Volume per atom, minimum optical phonon frequency and shear modulus across crystals of two elements

This table lists 16 crystals of two elements. For each one it gives the volume per atom, minimum optical phonon frequency and shear modulus. All values were calculated with LDA in SIESTA.

| crystal | volume per atom (Å³) | min. optical phonon at Γ (cm⁻¹) | shear modulus (GPa) |
|---|---|---|---|
| WO2 (rutile) | 10.746 | 130 | 160 |
| PdIr3 (Cu3Au type) | 13.909 | 115 | 159 |
| Si3N4 (I-43d) | 9.464 | 272 | 151 |
| RuP2 (Pnnm) | 14.148 | 193 | 149 |
| Ta3W5 (Pmmm) | 15.978 | 91 | 119 |
| Co3N4 (Fd-3m) | 8.394 | 79 | 73 |
| AlCu3 (Fm-3m) | 11.457 | 189 | 55 |
| Nb3W (P2/m) | 16.668 | 139 | 46 |
| SrSi2 (R-3m) | 23.021 | 96 | 41 |
| TiSe2 (CdI2 type) | 20.349 | 143 | 33 |
| Bi2S3 (R-3m) | 24.416 | 50 | 30 |
| Al5Co (R-3c) | 13.825 | -95 | 25 |
| Mg2Pd (antifluorite) | 19.756 | 195 | 21 |
| NaGe2 (CdI2 type) | 22.432 | 124 | 18 |
| HfSe2 (P6_3/mmc) | 23.529 | 20 | 18 |
| PtPb2 (P-3m1) | 24.965 | 74 | 15 |

Now compare the shear modulus with the volume per atom. A higher shear modulus mostly comes with a smaller volume per atom. But look at PdIr3 and Co3N4. PdIr3 has the higher shear modulus, 159 GPa against 73 GPa. Yet its volume per atom is larger: 13.909 Å³ against 8.394 Å³. Which crystal has the highest shear modulus? That's WO2, at 160 GPa. The lowest belongs to PtPb2, at 15 GPa.

Here are the phonon frequencies. Watch for negative values. Each one marks an imaginary frequency. That tells us this form of the structure is not stable.